**Values of mean nearest-neighbour distance and surface energy in films that contain nickel**

Below are calculated mean nearest-neighbour distance and surface energy for 7 films that contain nickel. The values come from PET-OMat-S calculations run in UPET.

| crystal | crystal structure | film | mean nearest-neighbour distance (Å) | surface energy (J/m²) |
|---|---|---|---|---|
| TaNi2(001) | I4/mmm | 15.6 Å | 2.57 | 2.4 |
| ZrNiSi2(100) | Pmn2_1 | 7.7 Å | 2.44 | 1.4 |
| Al5Ni(001) | P2/m | 6.5 Å | 2.65 | 0.8 |
| HfNi2Si2(100) | I4/mmm | 3.8 Å | 2.34 | 2.0 |
| Fe2NiCu(110) | P4/mmm | 5.4 Å | 2.47 | 2.2 |
| NiIrSi2(100) | Pmn2_1 | 3.5 Å | 2.25 | 1.7 |
| CoNi2Si6(10-10) | P-3m1 | 6.5 Å | 2.29 | 1.5 |

Al5Ni(001) has the largest mean nearest-neighbour distance in the table (2.65 Å), and NiIrSi2(100) has the smallest mean nearest-neighbour distance (2.25 Å). Mean nearest-neighbour distance and surface energy show no consistent trend with respect to each other here.